### Calculated density of states near the Fermi level and formation energy of crystals of space group P4/mmm

We calculated the density of states near the Fermi level and formation energy of 9 crystals of space group P4/mmm with PBEsol, using GPAW, and collected the results in the table. You can get the mean atomic mass from the formula alone, without any calculation of the crystal.

```
crystal,mean atomic mass (u),DOS within 0.2 eV of the Fermi level (states/eV per atom),formation energy (eV/atom)
SrNb2PbO6,58,0.3,-2.51
HfTaN2,97,0.4,-1.46
LaTi2S4I,61,0.6,-1.45
NaLaSn2S6,59,0.2,-0.82
YPbBi2,179,0.6,-0.41
LaMg4Si3,40,0.3,-0.34
NbCoRu2,88,1.1,-0.15
MnPd6Pt,111,1.5,-0.09
Co2CuMo,69,1.1,0.16
```

Among these crystals, NaLaSn2S6 has the lowest density of states near the Fermi level (0.2 states/eV per atom) and MnPd6Pt the highest (1.5 states/eV per atom). In most cases a crystal with a higher density of states near the Fermi level than another also has a higher formation energy. An exception is LaTi2S4I: its density of states near the Fermi level is higher than that of LaMg4Si3 (0.6 states/eV per atom against 0.3 states/eV per atom), yet its formation energy is lower (-1.45 eV/atom against -0.34 eV/atom). Mean density of states near the Fermi level: 0.4 states/eV per atom for the 3 crystals that contain lanthanum, 0.8 states/eV per atom for all others.